Worked example: c-axis Drude plasma energy and volume per atom of crystals of space group R-3m

For this exercise we calculated the c-axis Drude plasma energy and volume per atom of 11 crystals of space group R-3m with PBE, using SIESTA, and collected the results in the table.

```
crystal,c-axis Drude plasma energy (eV),volume per atom (Å³)
RhRu,8.535,13.946
Ca2N,0.938,23.703
AuPt,6.101,16.794
CaGe2,2.426,24.843
Li3In2,4.568,19.407
RuMo,7.274,14.883
CaSi2,2.823,22.631
Y2C,1.616,23.003
CuPt,4.850,14.011
Ba2N,0.812,33.838
LiAg,6.748,16.369
```

Compare the volume per atom with the c-axis Drude plasma energy: where the first is larger, the second is usually lower. Compare LiAg with CuPt. Although LiAg has the larger volume per atom of the two (16.369 Å³ against 14.011 Å³), its c-axis Drude plasma energy of 6.748 eV is higher than the 4.850 eV of CuPt.

If we take only the 3 crystals that contain calcium, we find a mean c-axis Drude plasma energy of 2.062 eV, compared with 5.063 eV for all others. No crystal in the table exceeds RhRu in c-axis Drude plasma energy (8.535 eV), and none falls below Ba2N (0.812 eV).